# Crystals with the half-Heusler structure: mean nearest-neighbour distance and density

The table lists mean nearest-neighbour distance and density for 18 crystals with the half-Heusler structure, calculated with MACE-MPA-0+D3(BJ) in MACE. Mean atomic masses are taken from the formulas, not from the calculations.

| crystal | mean nearest-neighbour distance (Å) | mean atomic mass (u) | density (g/cm³) |
|---|---|---|---|
| LiAlSi | 2.52 | 20.67 | 2.08 |
| LiGaSi | 2.50 | 34.92 | 3.60 |
| TiNiSi | 2.38 | 44.88 | 5.36 |
| LiInSi | 2.67 | 49.95 | 4.26 |
| TiNiGe | 2.42 | 59.73 | 6.79 |
| TiCoAs | 2.42 | 60.57 | 6.89 |
| TiNiSn | 2.55 | 75.09 | 7.36 |
| TiCoSb | 2.52 | 76.19 | 7.69 |
| ZrNiSn | 2.64 | 89.54 | 7.91 |
| NbFeSb | 2.54 | 90.17 | 8.95 |
| ZrPdSn | 2.74 | 105.45 | 8.32 |
| BaIBr | 3.45 | 114.71 | 4.50 |
| YNiBi | 2.78 | 118.86 | 8.90 |
| TaFeSb | 2.54 | 119.52 | 11.83 |
| ZrPtSn | 2.75 | 135.00 | 10.52 |
| LuNiBi | 2.74 | 147.55 | 11.61 |
| LaPtSb | 2.92 | 151.92 | 9.87 |
| LaPtBi | 2.97 | 180.99 | 11.17 |

BaIBr has the largest mean nearest-neighbour distance in the table, 3.45 Å. The smallest mean nearest-neighbour distance, 2.38 Å, belongs to TiNiSi. In most cases, the mean nearest-neighbour distance increases as the mean atomic mass does. TiCoSb departs from this. Its mean atomic mass is higher than that of LiInSi (76.19 u against 49.95 u), yet its mean nearest-neighbour distance is smaller (2.52 Å against 2.67 Å). The mean nearest-neighbour distance increases at every step down the group: ZrNiSn 2.64 Å, ZrPdSn 2.74 Å, ZrPtSn 2.75 Å.